## Calculated maximum zone-centre phonon frequency without LO shift, elastic constant C44, product of resistivity and mean free path and Drude plasma energy of crystals of three elements

For this screening we calculated the maximum zone-centre phonon frequency without LO shift, elastic constant C44, product of resistivity and mean free path and Drude plasma energy of 12 crystals of three elements using r2SCAN as implemented in the unnamed plane-wave code, and the results are collected in the table.

```json
[
  {"crystal": "ZrVC2", "structure": "P-6m2", "max. phonon at Γ, no LO shift (cm⁻¹)": 755, "C44 (GPa)": 136.9, "resistivity × mean free path (×10⁻¹⁶ Ω m²)": 18.022, "Drude plasma energy (eV)": 3.57},
  {"crystal": "Ta3WC2", "structure": "P3m1", "max. phonon at Γ, no LO shift (cm⁻¹)": 662, "C44 (GPa)": 137.9, "resistivity × mean free path (×10⁻¹⁶ Ω m²)": 15.566, "Drude plasma energy (eV)": 4.68},
  {"crystal": "Mo2SiP", "structure": "P-6m2", "max. phonon at Γ, no LO shift (cm⁻¹)": 445, "C44 (GPa)": 184.1, "resistivity × mean free path (×10⁻¹⁶ Ω m²)": 12.663, "Drude plasma energy (eV)": 4.44},
  {"crystal": "Sc3AgN", "structure": "Pm-3m", "max. phonon at Γ, no LO shift (cm⁻¹)": 424, "C44 (GPa)": 55.8, "resistivity × mean free path (×10⁻¹⁶ Ω m²)": 10.286, "Drude plasma energy (eV)": 2.26},
  {"crystal": "WSiGe", "structure": "P4/nmm", "max. phonon at Γ, no LO shift (cm⁻¹)": 413, "C44 (GPa)": 192.7, "resistivity × mean free path (×10⁻¹⁶ Ω m²)": 50.211, "Drude plasma energy (eV)": 2.65},
  {"crystal": "AlCu2Ru", "structure": "P-3m1", "max. phonon at Γ, no LO shift (cm⁻¹)": 323, "C44 (GPa)": 68.2, "resistivity × mean free path (×10⁻¹⁶ Ω m²)": 7.842, "Drude plasma energy (eV)": 5.78},
  {"crystal": "AlGaNi2", "structure": "Heusler", "max. phonon at Γ, no LO shift (cm⁻¹)": 314, "C44 (GPa)": 120.6, "resistivity × mean free path (×10⁻¹⁶ Ω m²)": 7.202, "Drude plasma energy (eV)": 7.35},
  {"crystal": "TaWGe4", "structure": "P4/mmm", "max. phonon at Γ, no LO shift (cm⁻¹)": 256, "C44 (GPa)": 172.9, "resistivity × mean free path (×10⁻¹⁶ Ω m²)": 20.047, "Drude plasma energy (eV)": 4.07},
  {"crystal": "TiTaRu2", "structure": "P4/mmm", "max. phonon at Γ, no LO shift (cm⁻¹)": 252, "C44 (GPa)": 95.3, "resistivity × mean free path (×10⁻¹⁶ Ω m²)": 10.831, "Drude plasma energy (eV)": 4.50},
  {"crystal": "AlCuAg", "structure": "half-Heusler", "max. phonon at Γ, no LO shift (cm⁻¹)": 238, "C44 (GPa)": 7.5, "resistivity × mean free path (×10⁻¹⁶ Ω m²)": 7.050, "Drude plasma energy (eV)": 9.32},
  {"crystal": "NiAgIr2", "structure": "P4/mmm", "max. phonon at Γ, no LO shift (cm⁻¹)": 234, "C44 (GPa)": 110.3, "resistivity × mean free path (×10⁻¹⁶ Ω m²)": 5.412, "Drude plasma energy (eV)": 6.70},
  {"crystal": "CuAgRu", "structure": "P3m1", "max. phonon at Γ, no LO shift (cm⁻¹)": 228, "C44 (GPa)": 50.0, "resistivity × mean free path (×10⁻¹⁶ Ω m²)": 7.274, "Drude plasma energy (eV)": 6.19}
]
```

The highest elastic constant C44 belongs to WSiGe and the lowest elastic constant C44 to AlCuAg, with 192.7 GPa and 7.5 GPa respectively. Crystals with a higher elastic constant C44 mostly have a larger product of resistivity and mean free path as well, though the trend is not strict. Not every crystal fits, though. AlGaNi2 has an elastic constant C44 of 120.6 GPa against 55.8 GPa for Sc3AgN, but its product of resistivity and mean free path, at 7.202 ×10⁻¹⁶ Ω m², is smaller than the 10.286 ×10⁻¹⁶ Ω m² of Sc3AgN. The same happens with NiAgIr2 and CuAgRu. Although NiAgIr2 has the higher elastic constant C44 of the two (110.3 GPa versus 50.0 GPa), its product of resistivity and mean free path is smaller, with 5.412 ×10⁻¹⁶ Ω m² for NiAgIr2 against 7.274 ×10⁻¹⁶ Ω m² for CuAgRu. The 3 crystals that contain copper have a mean elastic constant C44 of 41.9 GPa, compared with 134.1 GPa for the rest.